Calculated mean nearest-neighbour distance and effective electron mass for crystals that contain cadmium

Below you will find 10 crystals that contain cadmium. Their mean nearest-neighbour distance and effective electron mass were calculated with PBEsol, and CP2K was the program used.

| crystal | mean nearest-neighbour distance (Å) | electron mass (mₑ) |
|---|---|---|
| MnCdTe2 (P3m1) | 2.751 | 1.010 |
| Sc2CdO4 (R3m) | 2.059 | 0.438 |
| CsCdF3 (cubic perovskite) | 2.432 | 0.390 |
| CdPbS2 (P3m1) | 2.615 | 0.374 |
| TiCd2SnO6 (R3) | 2.033 | 0.305 |
| RbCdBr3 (P6_3/mmc) | 2.988 | 0.293 |
| K4CdP2 (R-3m) | 2.907 | 0.258 |
| MgAlGa3CdO8 (R3m) | 1.982 | 0.247 |
| CdAs2O6 (P-31m) | 1.910 | 0.240 |
| CsCdCl3 (cubic perovskite) | 2.840 | 0.230 |

Next, look at mean nearest-neighbour distance against effective electron mass. Here the values do not follow any clear pattern. Among these crystals, RbCdBr3 has the largest mean nearest-neighbour distance (2.988 Å). The smallest value, 1.910 Å, is found for CdAs2O6.